## Calculated maximum atomic spin moment and gap between filled and empty levels of point defects in crystals that contain nitrogen

The table lists maximum atomic spin moment and gap between filled and empty levels for 7 point defects in crystals that contain nitrogen, all calculated with HSE06 in VASP. All structures come from an earlier relaxation with r2SCAN, a different method.

```json
[
  {"crystal": "AlN", "crystal structure": "zinc blende", "defect": "Sb-doped, cell of 54 atoms", "max. spin moment of an atom (μB)": 0.000, "gap between filled and empty levels (eV)": 0.47},
  {"crystal": "Mg3BN3", "crystal structure": "P4/mmm", "defect": "B interstitial, cell of 57 atoms", "max. spin moment of an atom (μB)": 0.071, "gap between filled and empty levels (eV)": 1.00},
  {"crystal": "NaSi2N3", "crystal structure": "Cmc2_1", "defect": "16.7% Cd", "max. spin moment of an atom (μB)": 0.329, "gap between filled and empty levels (eV)": 0.54},
  {"crystal": "InN", "crystal structure": "wurtzite", "defect": "Na-doped, cell of 48 atoms", "max. spin moment of an atom (μB)": 0.391, "gap between filled and empty levels (eV)": 0.27},
  {"crystal": "InAlN2", "crystal structure": "P3m1", "defect": "Al vacancy, cell of 35 atoms", "max. spin moment of an atom (μB)": 0.500, "gap between filled and empty levels (eV)": 0.36},
  {"crystal": "Si5SnN8", "crystal structure": "Pm", "defect": "B-doped, cell of 28 atoms", "max. spin moment of an atom (μB)": 0.548, "gap between filled and empty levels (eV)": 1.10},
  {"crystal": "Li2MnN2", "crystal structure": "P-3m1", "defect": "6.25% C", "max. spin moment of an atom (μB)": 3.170, "gap between filled and empty levels (eV)": 0.34}
]
```

The gap between filled and empty levels is largest for B-doped Si5SnN8 (1.10 eV) and smallest for Na-doped InN (0.27 eV). Here, knowing the gap between filled and empty levels of a crystal says little about its maximum atomic spin moment.